## Table of density, product of resistivity and mean free path, formation energy and Drude plasma energy for crystals that contain nickel

Calculations with r2SCAN in the unnamed code gave the density, product of resistivity and mean free path, formation energy and Drude plasma energy listed here for 10 crystals that contain nickel.

| crystal | density (g/cm³) | resistivity × mean free path (×10⁻¹⁶ Ω m²) | formation energy (eV/atom) | Drude plasma energy (eV) |
|---|---|---|---|---|
| Ni3Sn2Sb (P6/mmm) | 8.65 | 10.200 | -0.1332 | 5.2 |
| YNi2B2C (I4/mmm) | 6.18 | 9.554 | -0.5857 | 4.8 |
| NiPdGe (P4/nmm) | 9.75 | 27.552 | -0.4392 | 3.4 |
| In4NiPd (P4/mmm) | 8.36 | 9.681 | -0.3294 | 7.4 |
| CoNiMo2 (Pmmm) | 10.06 | 8.573 | 0.1025 | 5.8 |
| NiAgIr2 (P4/mmm) | 16.32 | 5.412 | 0.4524 | 6.7 |
| TiAl3Ni2 (P-3m1) | 5.09 | 11.811 | -0.5240 | 4.4 |
| CoNiSi2 (P4/mmm) | 6.82 | 9.473 | -0.2717 | 5.3 |
| ZrNi (Cmcm) | 7.53 | 15.858 | -0.4640 | 3.7 |
| InNi2Au (P4/mmm) | 12.40 | 22.510 | -0.0938 | 3.6 |

The highest density in the table belongs to NiAgIr2, at 16.32 g/cm³, and the lowest to TiAl3Ni2, at 5.09 g/cm³. Where the formation energy is higher, the density is mostly higher too. The tendency does not hold for CoNiSi2 and NiPdGe. Although the formation energy of CoNiSi2, -0.2717 eV/atom, is higher than that of NiPdGe, -0.4392 eV/atom, its density of 6.82 g/cm³ is lower than the 9.75 g/cm³ of NiPdGe.